# Crystals that contain phosphorus: calculated formation energy and volume per atom

We compute the formation energy and volume per atom of 10 crystals that contain phosphorus with MACE-MPA-0, using MACE, and collect the results in the table below.

```
crystal    structure  formation energy (eV/atom)  volume per atom (Å³)
Zr2AuPO6      P4/mmm                       -1.67                13.671
TiP          WC type                       -1.08                15.543
Al6Sb2P3N       P3m1                       -0.36                21.564
AlGa2InP4      P-4m2                       -0.42                22.230
Al2InP3         Imm2                       -0.49                22.547
Al3InAsP3       Pmm2                       -0.48                22.700
Ga2InP3           R3                       -0.34                22.835
Ga4As3P         Pmm2                       -0.37                22.893
Al4SbAs2P         Cm                       -0.41                23.939
InSb2P3        P-6m2                        0.23                27.603
```

InSb2P3 has the highest formation energy in the table (0.23 eV/atom), and Zr2AuPO6 has the lowest formation energy (-1.67 eV/atom). The volume per atom and the formation energy follow a common trend: where the volume per atom is larger, the formation energy is usually higher too. The trend does not hold for Al3InAsP3 and Al6Sb2P3N. Although the volume per atom of Al3InAsP3 is larger (22.700 Å³ against 21.564 Å³), its formation energy is lower (-0.48 eV/atom against -0.36 eV/atom). Another exception involves Ga2InP3 and Al4SbAs2P. Here Al4SbAs2P shows the larger volume per atom, 23.939 Å³ against 22.835 Å³, and nevertheless a lower formation energy, -0.41 eV/atom against -0.34 eV/atom for Ga2InP3. Averaged over the 3 crystals that contain antimony, the formation energy is -0.18 eV/atom. The other crystals give a mean of -0.69 eV/atom.